Crystals that contain manganese: densities

For 8 crystals that contain manganese we calculated the densities with PBE, running VASP 6.6.1, and the results are summarised below. The mean atomic mass column is derived from the formula and is not a result of the runs.

```
crystal,structure,density (g/cm³),mean atomic mass (u)
MnO3,I4/mmm,5.03,26
MnO,WC type,5.29,35
MnCuO2,C2/m,5.26,38
MnSi,CsCl type,6.31,42
Mn2Al2Cu,P-6m2,4.86,45
Mn3Si,Fm-3m,7.41,48
Mn3Sn,P6_3/mmc,7.82,71
MnGa15As16,I-43m,5.03,72
```

Of these crystals, Mn3Sn has the highest density, at 7.82 g/cm³, whilst Mn2Al2Cu has the lowest density, at 4.86 g/cm³. Knowing the mean atomic mass of a crystal here says little about its density. Averaged over the 3 crystals that contain oxygen, the density is 5.19 g/cm³. For the others it is 6.29 g/cm³.